The table lists the minimum optical phonon frequency and mean nearest-neighbour distance of 9 crystals of space group Pmc2_1, calculated with PBE in VASP.

| crystal | min. optical phonon at Γ (cm⁻¹) | mean nearest-neighbour distance (Å) |
|---|---|---|
| MgZnTe2 | 37 | 2.71 |
| ZnCdSe2 | 39 | 2.53 |
| GaAlSb2 | 42 | 2.69 |
| TiPdSi2 | 86 | 2.48 |
| GaNi2As | 88 | 2.36 |
| Ru2AsP | 95 | 2.33 |
| Ti2NiPtSi2 | 95 | 2.43 |
| AlNi2As | 108 | 2.36 |
| CoNiB2 | 183 | 1.95 |

Values of mean nearest-neighbour distance range from 1.95 Å for CoNiB2 to 2.71 Å for MgZnTe2. Where the minimum optical phonon frequency is higher, the mean nearest-neighbour distance is mostly smaller. Compare Ti2NiPtSi2 with GaNi2As: the minimum optical phonon frequency is 95 cm⁻¹ against 88 cm⁻¹, so higher for Ti2NiPtSi2, while the mean nearest-neighbour distance of Ti2NiPtSi2 is larger, 2.43 Å against 2.36 Å.